Crystals of four elements: calculated density, mean nearest-neighbour distance, formation energy and minimum direct gap

Table 1 lists the density, mean nearest-neighbour distance, formation energy and minimum direct gap of 11 crystals of four elements. I calculated all values with optB88-vdW in SIESTA 5.4.2.

| crystal | density (g/cm³) | mean nearest-neighbour distance (Å) | formation energy (eV/atom) | minimum direct gap (eV) |
|---|---|---|---|---|
| GaBiTeSe2 (Cm) | 5.979 | 2.6178 | -0.377 | 0.7 |
| Sn2Pb4Bi2O13 (Imm2) | 8.332 | 2.1917 | -1.334 | 1.0 |
| Zn2CdSnO4 (Pm) | 6.347 | 2.0500 | -1.510 | 1.4 |
| Cd2SiGeN4 (I-4) | 6.141 | 1.9200 | -0.500 | 1.5 |
| Mg2ZnCdO4 (P4/mmm) | 5.471 | 2.2248 | -2.159 | 2.1 |
| Mg2ScCuS4 (I-42m) | 2.652 | 2.4044 | -1.560 | 2.3 |
| Ti2AgSbO6 (R3) | 5.274 | 1.9966 | -2.403 | 2.4 |
| KZr2BiO6 (P4/mmm) | 6.117 | 2.2348 | -2.957 | 2.6 |
| Ba2SiGeN4 (I-4) | 5.747 | 2.0590 | -1.097 | 2.6 |
| KLaZr2O6 (P4/mmm) | 5.310 | 2.2341 | -3.666 | 3.2 |
| MgHgHF3 (Cmcm) | 5.984 | 1.8468 | -2.252 | 3.5 |

I observe a general tendency for the minimum direct gap to be smaller in crystals whose formation energy is higher, with some exceptions. This does not hold for Ba2SiGeN4 and Mg2ZnCdO4. Although Ba2SiGeN4 has the higher formation energy (-1.097 eV/atom against -2.159 eV/atom), its minimum direct gap (2.6 eV) is larger than that of Mg2ZnCdO4 (2.1 eV).

Averaged over the 3 crystals that contain bismuth, the minimum direct gap is 1.4 eV. For the other crystals the mean is 2.4 eV. In this set, the minimum direct gap is largest for MgHgHF3 and smallest for GaBiTeSe2, at 3.5 eV and 0.7 eV respectively.